Calculated mean nearest-neighbour distance and surface energy for a set of films with (010) faces

The table below collects the mean nearest-neighbour distance and surface energy of 8 films with (010) faces, all of which were calculated at the PET-OMat-S level with UPET.

| crystal | crystal structure | film | mean nearest-neighbour distance (Å) | surface energy (J/m²) |
|---|---|---|---|---|
| Nb2Cr2CN(010) | P2_1/m | 7.6 Å | 2.0212 | 2.69 |
| CoNiSi2(010) | Pmc2_1 | 17.5 Å | 2.2669 | 2.89 |
| Pt2SiGe(010) | P2_1/m | 5.5 Å | 2.4257 | 1.16 |
| Mg4Te3Se(010) | Cm | 9.0 Å | 2.6681 | 0.28 |
| Al3Ga2As3P2(010) | Cm | 7.9 Å | 2.3888 | 0.70 |
| AlGaInAs3(010) | Imm2 | 4.1 Å | 2.4691 | 0.45 |
| TiSi(010) | Cmmm | 8.4 Å | 2.6392 | 1.03 |
| NiPdSi2(010) | Pmc2_1 | 11.9 Å | 2.3495 | 1.52 |

- Taken together, the entries show the surface energy falling as the mean nearest-neighbour distance grows in most cases, so that a larger mean nearest-neighbour distance mostly goes with a lower surface energy.
- One departure from the trend concerns CoNiSi2(010) and Nb2Cr2CN(010). Although the mean nearest-neighbour distance of CoNiSi2(010) is larger, at 2.2669 Å compared with 2.0212 Å, its surface energy is higher, 2.89 J/m² against 2.69 J/m².
- Mg4Te3Se(010) has the lowest surface energy in the table, 0.28 J/m², whereas that of CoNiSi2(010), 2.89 J/m², is the highest.